Below you'll find the maximum zone-centre phonon frequency without LO shift, lattice parameter a and minimum optical phonon frequency of 10 crystals of space group Pmn2_1 that contain boron. Everything was calculated in MACE at the MACE-MPA-0 level.

| crystal | max. phonon at Γ, no LO shift (cm⁻¹) | a (Å) | min. optical phonon at Γ (cm⁻¹) |
|---|---|---|---|
| Mn2GeB | 538.97 | 2.91 | 86 |
| ScNbB2 | 601.08 | 3.16 | 165 |
| Mn2AlB | 596.19 | 2.80 | 108 |
| Mn2SiB | 567.19 | 2.92 | 147 |
| CoNiB2 | 678.48 | 3.02 | 162 |
| InBAsP | 460.65 | 3.73 | 62 |
| Co2W2BP | 518.06 | 3.43 | 104 |
| MnCoB2 | 702.70 | 2.98 | 172 |
| FeCoB2 | 709.36 | 3.00 | 184 |
| SrMgB8 | 933.47 | 4.41 | 93 |

There's no obvious trend connecting lattice parameter a with minimum optical phonon frequency in these data.